Density, mean nearest-neighbour distance and maximum atomic spin moment calculated for crystals that contain cobalt

The density, mean nearest-neighbour distance and maximum atomic spin moment of 12 crystals that contain cobalt, calculated at the PBEsol level with VASP, are listed in the table.

```
crystal,structure,density (g/cm³),mean nearest-neighbour distance (Å),max. spin moment of an atom (μB)
FeCoNiPt,P4mm,12.7,2.42,2.85
MnFeCo2Pd4,Pmm2,10.4,2.55,3.72
Co6Cu5Ru3,P3m1,10.0,2.48,1.60
FeCo2Ni4Pd,P-4m2,9.7,2.46,2.64
Fe2Co3Ni3Pd,P31m,9.5,2.45,2.55
FeCo,Fd-3m,9.0,2.46,1.99
FeCo2B,Pnma,8.4,2.03,2.27
Co8PN,P-42m,7.7,1.95,1.14
MnCoSi,P6_3/mmc,7.2,2.33,2.12
Mg3Co8Pd,P-4m2,7.2,2.49,1.54
LaCoAgSi2,I-4m2,6.9,2.59,0.92
Co2N3,P-3m1,6.6,1.65,0.38
```

The highest density is found for FeCoNiPt (12.7 g/cm³), the lowest for Co2N3 (6.6 g/cm³). A broad positive correlation between maximum atomic spin moment and density is observed, with a larger maximum atomic spin moment mostly going together with a higher density. This tendency is not followed by FeCo2B and Co6Cu5Ru3. Although the maximum atomic spin moment of FeCo2B is larger (2.27 μB against 1.60 μB), its density of 8.4 g/cm³ is lower than the 10.0 g/cm³ of Co6Cu5Ru3. When the crystals are divided according to whether they contain nickel, mean densities of 10.6 g/cm³ (for the 3 that do) and 8.2 g/cm³ (for the others) are obtained.